## Table of substitution energy and density of states near the Fermi level for point defects in crystals that contain titanium

Listed here are substitution energy and density of states near the Fermi level for 8 point defects in crystals that contain titanium. The values were obtained from calculations with r2SCAN in the unnamed plane-wave code.

| crystal | crystal structure | defect | substitution energy (eV) | DOS within 0.4 eV of the Fermi level (states/eV per atom) |
|---|---|---|---|---|
| Ti3PtSi4 | Pm | W-doped, cell of 32 atoms | 1.6 | 0.5 |
| Hf2TiN3 | P2_1/m | O-doped, cell of 24 atoms | −1.1 | 0.4 |
| Ba2TiRuO6 | P4/mmm | Cs-doped, cell of 30 atoms | 4.8 | 0.2 |
| TiSi2 | P6_222 | Nb-doped, cell of 27 atoms | −0.2 | 0.4 |
| Hf3TiN4 | C2/m | B-doped, cell of 48 atoms | 2.1 | 0.3 |
| Ti2C | R-3m | F-doped, cell of 36 atoms | −1.1 | 0.7 |
| TiN | rock salt | Lu-doped, cell of 32 atoms | 0.6 | 0.4 |
| TiB2 | P6/mmm | Mn-doped, cell of 54 atoms | 3.0 | 0.1 |

Of the listed crystals, F-doped Ti2C has the highest density of states near the Fermi level, at 0.7 states/eV per atom, and Mn-doped TiB2 the lowest, at 0.1 states/eV per atom. In general, the density of states near the Fermi level is lower where the substitution energy is higher. Not all crystals follow this pattern. For W-doped Ti3PtSi4, the substitution energy is 1.6 eV and thus higher than the −1.1 eV of O-doped Hf2TiN3, while the density of states near the Fermi level of W-doped Ti3PtSi4 (0.5 states/eV per atom) is higher than that of O-doped Hf2TiN3 (0.4 states/eV per atom).

Defect energies are given for neutral defects, with atoms exchanged with the pure elements.